Calculations with r2SCAN, run in VASP 6.6.1, provide the net spin moments per atom of the 10 crystals that contain chromium listed below. All calculations start from geometries that had been relaxed with PBE+U. The mean atomic mass given in the table is derived from the composition rather than from the calculations.

\begin{tabular}{lrr}
\hline
crystal & mean atomic mass (u) & net moment per atom (μB) \\
\hline
Ba2La2Cr4O11 (Cmmm) & 49.3 & 0.00 \\
YCrSnO5 (P-1) & 42.5 & 0.00 \\
Sr2LuCr3O8 (P4/mmm) & 45.3 & 0.00 \\
Ba2HfCrO6 (I4/mmm) & 60.1 & 0.00 \\
TaCr3Tl2O8 (R-3m) & 62.4 & 0.00 \\
Zn4CrInO7 (P6\_3/mmc) & 41.6 & 0.23 \\
NaYCrO4 (Pbcm) & 32.6 & 0.29 \\
Cr4Cu3O8 (P-1) & 35.1 & 0.33 \\
Na2CrNiF7 (Imma) & 26.3 & 0.45 \\
CaCr2F8 (I422) & 26.9 & 0.55 \\
\hline
\end{tabular}

A higher mean atomic mass is usually accompanied by a smaller net spin moment per atom in this table. Not every crystal fits. Cr4Cu3O8 has a higher mean atomic mass than NaYCrO4 (35.1 u against 32.6 u), but a larger net spin moment per atom (0.33 μB against 0.29 μB).